# Mean nearest-neighbour distance and formation energy in a set of crystals of space group P2_1/m

Below are the mean nearest-neighbour distance and formation energy of 10 crystals of space group P2_1/m. We calculated them with rev-vdW-DF2, using VASP. The mean atomic mass is not a calculated result. It follows directly from the formula.

```
crystal   mean nearest-neighbour distance (Å)  formation energy (eV/atom)  mean atomic mass (u)
ReWTe4                                  2.721                     −0.0107                 146.7
Re2Te3Se                                2.620                     −0.0273                 139.0
Ge3SnSe4                                2.668                     −0.2916                  81.6
Sn2TeSe                                 2.864                     −0.3706                 111.0
ReMoSe4                                 2.526                     −0.4243                  99.7
W2SeS3                                  2.436                     −0.8607                  90.5
Mo2SeS3                                 2.429                     −0.9468                  61.2
ZrSe3                                   2.571                     −1.0930                  82.0
SrSnO2                                  2.158                     −2.1711                  59.6
Ca3SO6                                  1.866                     −2.6341                  24.8
```

Of all the crystals here, Sn2TeSe has the largest mean nearest-neighbour distance: 2.864 Å. At the other end sits Ca3SO6, with 1.866 Å. Crystals with a larger mean nearest-neighbour distance tend to have a higher formation energy as well. The rule is not strict. Compare Sn2TeSe and Re2Te3Se. Sn2TeSe has the larger mean nearest-neighbour distance, 2.864 Å against 2.620 Å. But its formation energy, −0.3706 eV/atom, is lower than the −0.0273 eV/atom of Re2Te3Se. The same happens with ZrSe3 and W2SeS3. Of the two, ZrSe3 has the larger mean nearest-neighbour distance: 2.571 Å as against 2.436 Å. But the formation energy of ZrSe3 is lower than that of W2SeS3, at −1.0930 eV/atom as against −0.8607 eV/atom.